**Notes on bulk modulus, Young's modulus and formation energy of crystals that contain aluminium**

I used UPET with PET-MAD-S 1.6 to calculate the bulk modulus, Young's modulus and formation energy of the 17 crystals that contain aluminium in this table. Mean atomic mass is taken from the formula and is not an output of the runs.

```
crystal      structure  bulk modulus (GPa)  Young's modulus (GPa)  mean atomic mass (u)  formation energy (eV/atom)
Al2GaSb2As5         Cm                  46                   54.0                 74.18                     -0.1566
LiTaAlP3          Ama2                  59                   57.1                 51.30                     -0.4422
Al3In2Sb5         Imm2                  47                   61.8                 91.94                     -0.2461
AlCuSn            Fmmm                  87                   70.9                 69.75                      0.1188
AlGa5Sb5P           Cm                  52                   78.2                 84.61                     -0.2549
AlGa2BiAs2       I-4m2                  58                   89.0                 87.54                     -0.3153
AlGaBSb3          P3m1                  60                   90.7                 78.80                      0.0886
Al5Ga3As4N4         Cm                  90                   96.9                 43.74                     -0.2871
Al2AsP            P3m1                  74                  110.2                 39.96                     -0.6598
Al4AsP3          P-43m                  76                  113.0                 34.47                     -0.7005
Sc2Hf2Al3       P6/mmm                  80                  147.5                 75.41                     -0.3742
ScTaAlAs            Pm                 120                  159.9                 81.95                     -0.5038
NbAl10W           P321                 112                  167.7                 45.55                     -0.2074
TiAl4Mo           Amm2                 119                  181.2                 41.96                     -0.3548
AlGa2In3N6          Cm                 165                  205.2                 49.58                     -0.4979
TaAl6W            C2/m                 142                  243.7                 65.84                     -0.3000
AlW2N         P6_3/mmc                 259                  374.5                102.17                     -0.1439
```

I get the highest Young's modulus for AlW2N, at 374.5 GPa, and the lowest Young's modulus for Al2GaSb2As5, at 54.0 GPa. As a rule in this table, a higher bulk modulus goes together with a higher Young's modulus. One pair that does not fit is AlCuSn (bulk modulus 87 GPa, Young's modulus 70.9 GPa) and AlGaBSb3 (bulk modulus 60 GPa, Young's modulus 90.7 GPa). The bulk modulus of AlCuSn is higher, and still its Young's modulus is lower. I see the same break in the pattern for LiTaAlP3 compared with AlGa5Sb5P. LiTaAlP3 has a higher bulk modulus, 59 GPa to 52 GPa, while its Young's modulus (57.1 GPa) is lower than that of AlGa5Sb5P (78.2 GPa). The 3 crystals that contain tungsten have a mean Young's modulus of 262.0 GPa, the others one of 108.3 GPa.